# Table of surface energy and maximum atomic spin moment across films with (100) faces that contain arsenic

For 8 films with (100) faces that contain arsenic we calculated the surface energy and maximum atomic spin moment with PBEsol, using VASP. The results are collected in the table below.

| crystal | crystal structure | film | surface energy (J/m²) | max. spin moment of an atom (μB) |
|---|---|---|---|---|
| CrFeAs(100) | P4/nmm | 3.6 Å | 1.811 | 2.35 |
| Fe2As(100) | P4/nmm | 8.9 Å | 1.739 | 2.55 |
| Mn2As(100) | P4/nmm | 3.6 Å | 1.645 | 3.27 |
| MnCoAs(100) | Pmm2 | 12.4 Å | 1.593 | 3.38 |
| BaFe2AsP(100) | I4mm | 3.8 Å | 1.365 | 2.07 |
| ThCo2As2(100) | P4/nmm | 4.1 Å | 1.268 | 0.00 |
| CaCoNiAs2(100) | I-4m2 | 8.0 Å | 1.129 | 0.29 |
| CdCoAs(100) | P4/nmm | 10.0 Å | 0.850 | 0.00 |

The table shows a positive tendency between maximum atomic spin moment and surface energy. A larger maximum atomic spin moment mostly comes with a higher surface energy. A counterexample: MnCoAs(100) (maximum atomic spin moment 3.38 μB, surface energy 1.593 J/m²) and CrFeAs(100) (maximum atomic spin moment 2.35 μB, surface energy 1.811 J/m²). The maximum atomic spin moment of MnCoAs(100) is larger, yet its surface energy is lower. The 4 crystals that contain cobalt have a mean maximum atomic spin moment of 0.92 μB. The others average 2.56 μB.